# Formation energy, minimum optical phonon frequency and maximum zone-centre phonon frequency without LO shift of crystals of space group P3m1 that contain oxygen

Here are 11 crystals of space group P3m1 that contain oxygen. We calculated their formation energy, minimum optical phonon frequency and maximum zone-centre phonon frequency without LO shift with SevenNet-0, using SevenNet 0.13.0.

| crystal | formation energy (eV/atom) | min. optical phonon at Γ (cm⁻¹) | max. phonon at Γ, no LO shift (cm⁻¹) |
|---|---|---|---|
| Ba2TeO | −1.8970 | 30.87 | 279.1 |
| ZrHfSO | −1.7452 | 80.85 | 325.9 |
| Zn3SnO4 | −1.3192 | 27.63 | 507.7 |
| MgZn2Cd3O6 | −1.4115 | 31.88 | 547.9 |
| LuScO3 | −3.5489 | 133.64 | 550.2 |
| MgZnGeO3 | −1.6400 | −110.49 | 559.0 |
| ScBi3O6 | −1.7038 | −71.78 | 561.6 |
| MgZnGe2O4 | −1.4272 | −86.80 | 566.5 |
| In2CO | −0.1029 | 76.63 | 567.8 |
| ZrHfSiO6 | −2.7943 | −427.05 | 739.9 |
| Ti2SiPbO8 | −2.3418 | −125.12 | 1018.1 |

For the formation energy, the two ends are In2CO at −0.1029 eV/atom and LuScO3 at −3.5489 eV/atom. In this set of crystals, the formation energy and the minimum optical phonon frequency don't show a clear connection. Here are the phonon frequencies. Watch for negative values. Each one marks an imaginary frequency. That tells us this form of the structure is not stable.